Table of surface energy and maximum atomic spin moment for films with (100) faces that contain oxygen

Here are 15 films with (100) faces that contain oxygen with their surface energy and maximum atomic spin moment. The values were calculated with PBEsol, using VASP 6.6.1.

```
crystal,crystal structure,film,surface energy (J/m²),max. spin moment of an atom (μB)
TiVO4(100),P-42_1m,9.1 Å,0.7,1.4
VSnO4(100),Cmmm,13.0 Å,0.9,1.0
YCrO3(100),Pnma,11.0 Å,1.6,2.7
CeBiS2O(100),P4/nmm,8.0 Å,0.6,0.6
LiNiO2(100),C2/m,4.7 Å,0.9,0.6
SrFe2O3(100),Cmmm,3.8 Å,1.0,3.4
Li2VAlO4(100),Pmmn,10.1 Å,0.7,1.8
NbMnO4(100),I-4m2,7.8 Å,0.6,3.6
NbCrO4(100),I-4m2,7.7 Å,0.8,2.8
ErTaO4(100),I-4m2,8.0 Å,0.5,2.9
HfVO4(100),P2_1,4.8 Å,1.2,0.9
V2CuO6(100),P-1,3.5 Å,0.3,0.5
Ba2CoAg2Se2O2(100),I4/mmm,6.0 Å,0.8,2.3
Sr2NbRuO6(100),I4/m,8.4 Å,1.4,0.8
VWO4(100),Cmmm,6.6 Å,0.9,1.2
```

The surface energy does not follow the maximum atomic spin moment in any obvious way in this set. Averaged over the 6 crystals that contain vanadium, the maximum atomic spin moment is 1.1 μB. For the remaining crystals the mean is 2.2 μB.